**Calculated elastic constant C44 and Debye temperature of crystals that contain niobium**

This section collects elastic constant C44 and Debye temperature for 14 crystals that contain niobium. The values are results of r2SCAN calculations carried out with GPAW.

| crystal | structure | C44 (GPa) | elastic Debye temperature (K) |
|---|---|---|---|
| NbRu | P4/mmm | 51 | 322.37 |
| NbCu3Se4 | I-42m | 18 | 202.55 |
| NbAs2 | I4/mmm | 78 | 440.61 |
| NbP | I4_1md | 108 | 551.62 |
| NbAlRu2 | Heusler | 128 | 517.47 |
| NbGe2 | P6_222 | 114 | 494.68 |
| NbFeP | half-Heusler | 113 | 555.20 |
| NbCu | P4/mmm | 105 | 340.10 |
| NbCu3Te4 | I-42m | 14 | 163.85 |
| NbS | I4_1md | 101 | 519.43 |
| NbAu3Te3Se | R3m | 19 | 159.04 |
| NbZn3 | Cu3Au type | 97 | 422.61 |
| NbP2 | I4/mmm | 65 | 574.00 |
| Nb3Pt | Pm-3n | 64 | 355.62 |

When the crystals are compared pairwise, the one with the higher elastic constant C44 mostly has the higher Debye temperature too. An exception is found in NbGe2 and NbP2. The elastic constant C44 is 114 GPa for NbGe2 and 65 GPa for NbP2, so NbGe2 has the higher elastic constant C44, while its Debye temperature, 494.68 K, is lower than that of NbP2, 574.00 K. Crystals that contain copper, of which there are 3, show a mean Debye temperature of 235.50 K, while the other crystals average 446.60 K. Among these crystals, NbP2 has the highest Debye temperature (574.00 K), while NbAu3Te3Se has the lowest (159.04 K).